### Density and formation energy for a set of crystals of space group Cmcm

We calculated the density and formation energy of 7 crystals of space group Cmcm with PBEsol in VASP 6.6.1 and give the results in the table.

```
crystal	density (g/cm³)	formation energy (eV/atom)
Li2La2Ge3	5.8	-0.76
Ni2AuSn	12.6	-0.16
CrNiO4	4.4	-1.48
Cu2AgBr3	5.3	-0.29
MgAl2O4	3.9	-3.01
NaCu2Br3	4.3	-0.74
CrCoO4	4.6	-1.52
```

The highest formation energy in the set belongs to Ni2AuSn at −0.16 eV/atom, the lowest to MgAl2O4 at −3.01 eV/atom. On the whole, the density rises with the formation energy: where the formation energy is higher, the density tends to be higher too. Compare NaCu2Br3 and CrCoO4: the formation energy is −0.74 eV/atom for NaCu2Br3 and −1.52 eV/atom for CrCoO4, while the density is 4.3 g/cm³ and 4.6 g/cm³. So here the higher formation energy goes with the lower density. Split by whether they contain oxygen, the crystals give mean formation energies of −2.00 eV/atom (the 3 that do) and −0.49 eV/atom (the rest).